**Crystals of space group R3: net spin moments per atom**

The net spin moments per atom tabulated here were calculated for 6 crystals of space group R3. The calculations used r2SCAN and were run in VASP. The crystal structures were relaxed beforehand with LDA, a different method from the one used for the values here. Of the quantities tabulated, only the mean atomic mass is obtained from the formula rather than calculated.

```
crystal	net moment per atom (μB)	mean atomic mass (u)
HfTiMn2O6	0.0	43
HfTiFe2O6	0.3	43
CoGeBi2O6	0.3	65
GdGa3O6	0.7	46
Fe3RuSn4	0.7	93
LaScTiAlO6	0.1	35
```

There is a general tendency for the mean atomic mass to be higher where the net spin moment per atom is larger, although the pattern is not strict. An exception is GdGa3O6 compared with CoGeBi2O6: although the net spin moment per atom of GdGa3O6 is larger (0.7 μB against 0.3 μB), its mean atomic mass is lower (46 u against 65 u).

These results do not establish that all the crystals listed can be made, and some of them exist only on paper.